# The density, volume per atom and band gap of selected crystals of space group Cm, as calculated

The table below collects the density, volume per atom and band gap for 8 crystals of space group Cm. Every value comes from a PBEsol calculation carried out in GPAW.

| crystal | density (g/cm³) | volume per atom (Å³) | band gap (eV) |
|---|---|---|---|
| Si2Ge3Pb | 5.492 | 24.25 | 0.00 |
| Ge9C | 5.429 | 20.36 | 0.00 |
| GeC | 5.716 | 12.29 | 0.00 |
| AlGa2Au3Te6 | 6.983 | 30.18 | 0.00 |
| AlGa2Sb3 | 5.123 | 28.73 | 0.29 |
| BaSrAs2O6 | 5.422 | 14.42 | 0.89 |
| Zn2Be2Te3S | 5.182 | 22.58 | 1.28 |
| CsK3S6 | 2.656 | 27.67 | 1.29 |

With densities of 5.429 g/cm³ and 5.422 g/cm³, Ge9C and BaSrAs2O6 are almost alike in this respect, yet their band gaps differ clearly, at 0.00 eV and 0.89 eV. In general, the band gap runs against the density: where the density is higher, the band gap is usually smaller.

An example that runs the other way is BaSrAs2O6, whose density of 5.422 g/cm³ is higher than the 5.123 g/cm³ of AlGa2Sb3, while its band gap, 0.89 eV, is larger than the 0.29 eV found for AlGa2Sb3. Splitting the table into the 3 crystals that contain germanium and all others gives mean band gaps of 0.00 eV and 0.75 eV, respectively.

The band gaps in this data set were calculated with PBEsol, which usually gives values smaller than those measured. Not every crystal here is known to be makeable, since calculations of this kind do not settle that question, and some exist only on paper.